### Crystals of space group C2/c compared by minimum direct gaps

For 7 crystals of space group C2/c, the minimum direct gaps were calculated with PBE0, using VASP. The results are collected in the table that follows. All structures entered the calculations already relaxed, the relaxation having been done with PBE. Mean atomic masses follow from the chemical formulas and are therefore not computed quantities.

| crystal | mean atomic mass (u) | minimum direct gap (eV) |
|---|---|---|
| Si5Ge3 | 45 | 1.9 |
| Mg3Al2N4 | 20 | 4.6 |
| Al2SiO5 | 20 | 8.1 |
| Si5Sn3 | 62 | 1.7 |
| TiGa2O5 | 33 | 4.9 |
| Cu2GeO2 | 46 | 3.3 |
| Li2PbO2 | 51 | 4.2 |

The table points to an inverse tendency: the minimum direct gap mostly declines as the mean atomic mass grows. The trend fails for Li2PbO2 against Si5Ge3: Li2PbO2 leads in mean atomic mass (51 u against 45 u), but its minimum direct gap is larger (4.2 eV against 1.9 eV). For the 4 members of the table that contain oxygen, the mean minimum direct gap comes to 5.1 eV. The other crystals reach a mean of 2.7 eV.